Calculated values of band gap and ionisation energy across single layers

For 9 single layers, the band gap and ionisation energy were calculated with r2SCAN using the unnamed code, and the results are collected in the table below. All structures were first relaxed with PBE+D3(BJ) and then used unchanged in the calculations.

| crystal | band gap (eV) | ionisation energy (eV) |
|---|---|---|
| TiPtSnSe6 | 0.685 | 5.62 |
| NiPS3 | 0.814 | 5.64 |
| SnO | 3.408 | 5.72 |
| MnS2 | 0.267 | 5.77 |
| GeSeS | 0.192 | 5.95 |
| PtSe2 | 1.579 | 5.96 |
| TiSnS4 | 0.286 | 6.66 |
| SnS2 | 1.895 | 7.08 |
| V2O5 | 1.912 | 9.21 |

Within this set, knowing the ionisation energy of a crystal says little about its band gap. Of the crystals listed, SnO has the largest band gap (3.408 eV) and GeSeS the smallest (0.192 eV).